## Table of mean nearest-neighbour distance and formation energy for crystals that contain tin

The following table holds results for 8 crystals that contain tin, namely their mean nearest-neighbour distance and formation energy. These were computed with PBEsol in Quantum ESPRESSO. The mean atomic mass follows from the formula of each crystal, so it is known before any calculation is run.

```
crystal    structure  mean nearest-neighbour distance (Å)  formation energy (eV/atom)  mean atomic mass (u)
Cu2SnS3           Cc                               2.2923                      -0.371                 57.00
NaCuSnN2       P-4m2                               2.2405                       0.359                 46.65
Ba2TaSnO6      Fm-3m                               2.2078                      -2.629                 67.03
SnSiO4           R3m                               1.7104                      -2.046                 35.13
Sc5Sn3      P6_3/mcm                               2.8983                      -0.755                 72.61
SnPb4S5       I4/mmm                               2.9059                      -0.543                110.78
LiAg5Sn2          Pm                               2.8771                      -0.148                 97.96
Si9Sn7           R3m                               2.4868                       0.152                 67.73
```

At 2.9059 Å, the mean nearest-neighbour distance of SnPb4S5 is the largest in this set, while SnSiO4 has the smallest mean nearest-neighbour distance, 1.7104 Å. In this table, a higher mean atomic mass mostly goes along with a larger mean nearest-neighbour distance. This does not hold for Ba2TaSnO6 and Cu2SnS3. Although Ba2TaSnO6 has the higher mean atomic mass of the two (67.03 u against 57.00 u), its mean nearest-neighbour distance is smaller, at 2.2078 Å against 2.2923 Å.